# Computed density of states near the Fermi level, mean nearest-neighbour distance and density of crystals of space group P-3m1

The values of density of states near the Fermi level, mean nearest-neighbour distance and density below were calculated, not measured. They cover 16 crystals of space group P-3m1 and were obtained with r2SCAN+rVV10 in VASP. The mean atomic mass column is derived from the formula alone.

```
crystal    DOS within 0.2 eV of the Fermi level (states/eV per atom)  mean nearest-neighbour distance (Å)  mean atomic mass (u)  density (g/cm³)
PtPb2                                                            0.4                                 2.79                203.16           12.942
BaGa2H2                                                          0.0                                 1.87                 55.76            5.391
Ti3SbO2                                                          0.8                                 2.26                 49.56            6.415
CoH2O2                                                           1.0                                 1.19                 18.59            4.057
In2PN                                                            0.3                                 2.49                 68.66            6.855
ZrTaSe4                                                          0.4                                 2.64                 98.01            6.827
GeSeS                                                            0.1                                 2.48                 61.22            4.752
GaAuTe2                                                          0.4                                 2.90                130.47            8.825
Ti3PO2                                                           0.7                                 2.21                 34.43            4.990
AlAuTe2                                                          0.3                                 2.87                119.79            8.199
B2PN                                                             0.3                                 1.92                 16.65            3.575
InBP2                                                            0.3                                 2.36                 46.89            4.595
NbSnSe2S2                                                        0.4                                 2.59                 72.28            5.324
Ge2Sb2Te5                                                        0.1                                 2.98                114.09            6.298
Ti3AsO2                                                          0.8                                 2.22                 41.75            5.821
CoNi2Si6                                                         0.1                                 2.29                 38.31            5.033
```

Ge2Sb2Te5 has the largest mean nearest-neighbour distance in the table, at 2.98 Å. CoH2O2 has the smallest, at 1.19 Å. The mean nearest-neighbour distance and the mean atomic mass tend to rise together. One exception involves CoNi2Si6 and BaGa2H2. Of the two, CoNi2Si6 has the larger mean nearest-neighbour distance, 2.29 Å to 1.87 Å. Its mean atomic mass, at 38.31 u, is lower than the 55.76 u of BaGa2H2. A further exception is Ge2Sb2Te5 compared with PtPb2. The mean nearest-neighbour distance of Ge2Sb2Te5 is larger: 2.98 Å versus 2.79 Å. Its mean atomic mass is still lower: 114.09 u versus 203.16 u.